**Maximum zone-centre phonon frequency without LO shift, formation energy and density of crystals of space group P6_3/mmc: calculated values**

For 6 crystals of space group P6_3/mmc, the maximum zone-centre phonon frequency without LO shift, formation energy and density given here were obtained from calculations with rev-vdW-DF2, performed in CP2K 2026.2. The mean atomic mass requires no calculation of the crystal, since it is fixed by the chemical formula.

```
crystal,"max. phonon at Γ, no LO shift (cm⁻¹)",formation energy (eV/atom),mean atomic mass (u),density (g/cm³)
TaS2,396,-1.2718,81.7,7.080
NbS2,388,-1.1964,52.3,4.429
KLiTe,341,-1.0833,57.9,3.153
WS2,432,-0.9923,82.7,7.624
WSe2,300,-0.5346,113.9,9.023
WTe2,235,0.0245,146.3,9.152
```

In general, the mean atomic mass tends to be higher where the formation energy is higher. A counterexample is provided by NbS2 and TaS2. With a formation energy of −1.1964 eV/atom, NbS2 exceeds the −1.2718 eV/atom of TaS2 in this respect, yet its mean atomic mass is lower: 52.3 u, as opposed to 81.7 u for TaS2.